# Computed minimum direct gaps for crystals that contain oxygen

Below: minimum direct gaps for 13 crystals that contain oxygen, as calculated with r2SCAN in the unnamed code. Before these runs, the structures had been relaxed using PBEsol. Mean atomic mass was not a result of the runs. It was worked out from each formula.

```
crystal,minimum direct gap (eV),mean atomic mass (u)
RuWO4 (P-42_1m),0.23,58.15
ZnGeO2 (P3m1),0.68,42.50
Zn3CdO4 (Pm),0.76,46.57
Ba2VAlO6 (Pmm2),1.31,44.86
In2CdO4 (spinel),1.64,58.01
Na4SnO4 (P-1),2.72,30.52
ZrHf2GeO8 (Amm2),3.25,54.07
Si2SnCO8 (P3m1),3.35,26.24
SrHf2PbO6 (I-42m),3.98,74.78
GeTe2O6 (P2_1/c),4.37,47.09
Sc2O3 (Ia-3),4.46,27.58
LaYO2F2 (R3m),5.00,49.63
Y2O3 (P-3m1),5.30,45.16
```

The mean atomic mass and the minimum direct gap did not follow each other in any clear way here. The mean atomic mass of Ba2VAlO6 (44.86 u) was close to that of Y2O3 (45.16 u). Their minimum direct gap still differed clearly, at 1.31 eV against 5.30 eV. The minimum direct gap was largest for Y2O3 (5.30 eV) and smallest for RuWO4 (0.23 eV).